## Minimum optical phonon frequency and formation energy of crystals of space group P-6m2 that contain sulfur from calculation

We calculated the minimum optical phonon frequency and formation energy of 7 crystals of space group P-6m2 that contain sulfur with PBE in GPAW. The results are collected in the table.

```json
[
  {"crystal": "Al4P2S3", "min. optical phonon at Γ (cm⁻¹)": 34.62, "formation energy (eV/atom)": -0.481},
  {"crystal": "LuTaS2", "min. optical phonon at Γ (cm⁻¹)": -33.23, "formation energy (eV/atom)": -0.986},
  {"crystal": "ScTaS2", "min. optical phonon at Γ (cm⁻¹)": -54.44, "formation energy (eV/atom)": -0.978},
  {"crystal": "Sc2BeP2S", "min. optical phonon at Γ (cm⁻¹)": 37.45, "formation energy (eV/atom)": -0.953},
  {"crystal": "La2Se2S", "min. optical phonon at Γ (cm⁻¹)": -52.62, "formation energy (eV/atom)": -1.809},
  {"crystal": "TiMoCS", "min. optical phonon at Γ (cm⁻¹)": 85.15, "formation energy (eV/atom)": -0.796},
  {"crystal": "Y2Se2S", "min. optical phonon at Γ (cm⁻¹)": -40.32, "formation energy (eV/atom)": -1.739}
]
```

The formation energy ranges from -1.809 eV/atom for La2Se2S to -0.481 eV/atom for Al4P2S3. The minimum optical phonon frequency and the formation energy tend to rise together: a higher minimum optical phonon frequency usually comes with a higher formation energy. The tendency fails for Y2Se2S and ScTaS2. Although Y2Se2S has the higher minimum optical phonon frequency, -40.32 cm⁻¹ against -54.44 cm⁻¹, its formation energy of -1.739 eV/atom is lower than the -0.978 eV/atom of ScTaS2.

Imaginary phonon frequencies are reported here with a negative sign. Wherever one appears, the structure is unstable in this form.